We consider 13 crystals of space group P4/mmm. Their volume per atom and heat capacity at 300 K were computed in UPET at the PET-OMAD-S level and are listed below. The mean atomic mass in the table was not computed. It is fixed by the chemical formula.

```
crystal   volume per atom (Å³)  isobaric heat capacity at 300 K (J/(K·mol of atoms))  mean atomic mass (u)
TiRu2Si                   13.1                                                  22.4                  69.5
ScAlIr2                   14.7                                                  23.0                 114.1
Al2CuIr                   13.1                                                  23.2                  77.4
ZrAl                      18.8                                                  23.2                  59.1
SrCa2SbN                  23.8                                                  23.5                  60.7
TaNbW2                    16.5                                                  24.1                 160.4
Y2CuIr                    19.6                                                  24.6                 108.4
SrCaTe2                   33.7                                                  24.7                  95.7
AgPt                      15.7                                                  24.9                 151.5
Hg2Pd                     21.6                                                  24.9                 169.2
K4SeS                     34.8                                                  25.1                  44.6
CaPbTe2                   32.5                                                  25.1                 125.6
Ag2BrCl                   21.6                                                  26.3                  82.8
```

The heat capacity at 300 K reaches its maximum for Ag2BrCl and its minimum for TiRu2Si. The two values are 26.3 J/(K·mol of atoms) and 22.4 J/(K·mol of atoms). A trend is visible. Crystals with a larger volume per atom mostly show a higher heat capacity at 300 K. SrCa2SbN is an exception. Its volume per atom is larger than that of AgPt (23.8 Å³ against 15.7 Å³). Yet its heat capacity at 300 K, 23.5 J/(K·mol of atoms), is lower than that of AgPt, 24.9 J/(K·mol of atoms). SrCaTe2 and Ag2BrCl also run against the tendency. With 33.7 Å³, the volume per atom of SrCaTe2 is larger than the 21.6 Å³ of Ag2BrCl. The heat capacity at 300 K of SrCaTe2, at 24.7 J/(K·mol of atoms), is lower than that of Ag2BrCl, at 26.3 J/(K·mol of atoms). The 3 crystals that contain aluminium have a mean heat capacity at 300 K of 23.1 J/(K·mol of atoms). For the others, the mean is 24.6 J/(K·mol of atoms).